The table lists the entropy at 298 K, transverse speed of sound and linear thermal expansion coefficient at 300 K of 7 crystals of space group R3 that contain oxygen, as calculated with PET-OMAD-S in UPET.

\begin{tabular}{lrrr}
\hline
crystal & entropy at 298 K (J/(K·mol of atoms)) & transverse speed of sound (km/s) & linear thermal expansion at 300 K (×10⁻⁶/K) \\
\hline
NaLiNb2O6 & 20 & 2.940 & 20.2 \\
TiCd2SnO6 & 22 & 2.568 & 9.2 \\
MgCdGe2O6 & 17 & 3.502 & 8.0 \\
Mg2TiSiO6 & 13 & 5.045 & 7.3 \\
Mg2SiGeO6 & 13 & 4.959 & 7.1 \\
AlGa3O6 & 15 & 4.232 & 7.0 \\
Al3GaO6 & 12 & 5.367 & 6.3 \\
\hline
\end{tabular}

The transverse speed of sound ranges from 2.568 km/s for TiCd2SnO6 to 5.367 km/s for Al3GaO6. Where the entropy at 298 K is higher, the transverse speed of sound is, as a rule, lower.